Crystals of space group Pna2_1 that contain nitrogen and their lattice parameter a and effective hole mass

Using VASP 6.6.1 at the r2SCAN level, we obtain the lattice parameter a and effective hole mass for 6 crystals of space group Pna2_1 that contain nitrogen. The table below summarizes them.

```json
[
  {"crystal": "MgGeN2", "a (Å)": 5.499, "hole mass (mₑ)": 0.597},
  {"crystal": "InAlN2", "a (Å)": 5.715, "hole mass (mₑ)": 0.555},
  {"crystal": "ZnSnN2", "a (Å)": 5.854, "hole mass (mₑ)": 0.235},
  {"crystal": "ZnGeN2", "a (Å)": 5.453, "hole mass (mₑ)": 0.559},
  {"crystal": "MnSiN2", "a (Å)": 5.236, "hole mass (mₑ)": 1.350},
  {"crystal": "ZnSiN2", "a (Å)": 5.237, "hole mass (mₑ)": 1.173}
]
```

The lattice parameter a spans a range from 5.236 Å for MnSiN2 to 5.854 Å for ZnSnN2. The lattice parameter a and the effective hole mass largely run against each other: where the lattice parameter a is larger, the effective hole mass is usually smaller. Compare MgGeN2 with ZnGeN2. The lattice parameter a of MgGeN2 is larger (5.499 Å against 5.453 Å), while its effective hole mass is larger (0.597 mₑ against 0.559 mₑ). We see a steady rise in the lattice parameter a when a single element moves down its group: ZnSiN2 5.237 Å, ZnGeN2 5.453 Å, ZnSnN2 5.854 Å.